Calculation results for crystals that contain niobium, density, volume per atom and formation energy

Calculations with r2SCAN in VASP gave the density, volume per atom and formation energy of 15 crystals that contain niobium. These values are collected in the table. The mean atomic mass was worked out from the formula. The calculations did not produce it.

| crystal | density (g/cm³) | mean atomic mass (u) | volume per atom (Å³) | formation energy (eV/atom) |
|---|---|---|---|---|
| Hf3NbO8 (Pm-3m) | 9.922 | 63 | 10.549 | −3.513 |
| YNbSiGeO8 (I-4m2) | 4.947 | 34 | 11.482 | −2.890 |
| Sr2NbPbO6 (Fm-3m) | 6.303 | 57 | 15.051 | −2.555 |
| HfNbN2 (P-3m1) | 11.229 | 75 | 11.070 | −1.635 |
| ZrTiNb2N4 (R3m) | 7.347 | 48 | 10.762 | −1.556 |
| Zr2NbCN2 (P3m1) | 7.301 | 53 | 11.955 | −1.487 |
| Ta2NbPN2 (Pm) | 10.632 | 86 | 13.374 | −0.986 |
| TiNbAl2Ru4 (R-3m) | 8.738 | 75 | 14.229 | −0.807 |
| Ti2NbRu3 (P4/mmm) | 9.151 | 82 | 14.875 | −0.656 |
| HfTi2NbSi8 (Pm) | 5.509 | 49 | 14.865 | −0.506 |
| TaNbMo2As8 (P1) | 8.379 | 89 | 17.590 | −0.406 |
| ZrNbV2Si4 (Pmm2) | 5.462 | 50 | 15.139 | −0.350 |
| NbSi (Cmmm) | 6.407 | 60 | 15.678 | −0.330 |
| NbAl6W (P4/mmm) | 5.960 | 55 | 15.276 | −0.316 |
| Nb2PtW (Amm2) | 14.041 | 141 | 16.697 | −0.209 |

The formation energy tends to follow the volume per atom. It is mostly higher where the volume per atom is larger. Sr2NbPbO6 is an exception. Its volume per atom is larger than that of Ta2NbPN2, 15.051 Å³ against 13.374 Å³. Yet its formation energy is lower, −2.555 eV/atom against −0.986 eV/atom.

4 crystals in the table contain nitrogen. Their mean volume per atom is 11.790 Å³. The others average 14.676 Å³. The volume per atom is largest for TaNbMo2As8 and smallest for Hf3NbO8. The values are 17.590 Å³ and 10.549 Å³. Compare Sr2NbPbO6 and Ti2NbRu3. Their volume per atom is close, at 15.051 Å³ and 14.875 Å³. Their formation energy is far apart, at −2.555 eV/atom and −0.656 eV/atom.